For this exercise, 9 crystals of three elements were calculated with r2SCAN in VASP, and the table gives their effective hole mass and effective electron mass. Before these calculations, the structures were relaxed with a different method, PBE. The mean atomic mass is not a result of the calculations. It follows directly from the chemical formula.

```
crystal	structure	mean atomic mass (u)	hole mass (mₑ)	electron mass (mₑ)
Na2PtO3	Fddd	48.2	1.9	1.689
AgAu3S2	C2/m	127.1	1.6	0.304
TiSiO4	I4_1md	23.3	1.6	2.205
TiSiO4	Pnc2	23.3	1.5	2.342
MgZn3O4	P3m1	35.6	0.9	0.240
BaSr3O4	Pm-3m	58.0	0.9	0.506
Si7SnC8	P3m1	25.7	0.6	0.373
Zn4HgS5	R3m	62.2	0.5	0.171
Ga2AsP	P3m1	61.3	0.2	0.136
```

In this set, no crystal has an effective electron mass above that of TiSiO4 (Pnc2) (2.342 mₑ), and none has one below that of Ga2AsP (0.136 mₑ). On the whole, a larger effective hole mass goes with a larger effective electron mass in this table. Check Na2PtO3 and TiSiO4 (Pnc2) for yourself. Na2PtO3 has the larger effective hole mass (1.9 mₑ, against 1.5 mₑ for TiSiO4 (Pnc2)), yet its effective electron mass (1.689 mₑ) is smaller than that of TiSiO4 (Pnc2) (2.342 mₑ). If we separate the 5 crystals that contain oxygen from the rest, the mean effective electron mass is 1.396 mₑ for the first group and 0.246 mₑ for the second.